Below are minimum optical phonon frequency, mean nearest-neighbour distance and bulk modulus of 8 crystals of space group Pmm2. All values were calculated with MACE-MPA-0 in MACE 0.3.16.

```
crystal     min. optical phonon at Γ (cm⁻¹)  mean nearest-neighbour distance (Å)  bulk modulus (GPa)
Cu5AgSn2                               76.6                                2.671                94.2
Co2PdRuSi8                             69.8                                2.338               161.4
Nb2WMo                                 83.5                                2.775               259.2
Al2GaBN4                              158.6                                1.811               212.8
Fe3Pd5                                 61.1                                2.639               163.5
In4Sb3P                                39.4                                2.723                44.2
CoNi6Pd                               122.5                                2.481               200.9
Co3Cu3Sn2                              82.4                                2.588               134.2
```

Bulk modulus tends to be higher where minimum optical phonon frequency is higher. One exception: the minimum optical phonon frequency of Cu5AgSn2 is higher than that of Fe3Pd5, 76.6 cm⁻¹ against 61.1 cm⁻¹, yet its bulk modulus, 94.2 GPa, is lower than 163.5 GPa. Minimum optical phonon frequency is almost the same for Nb2WMo and Co3Cu3Sn2, 83.5 cm⁻¹ and 82.4 cm⁻¹, while bulk modulus differs clearly: 259.2 GPa against 134.2 GPa. Bulk modulus is highest for Nb2WMo (259.2 GPa) and lowest for In4Sb3P (44.2 GPa).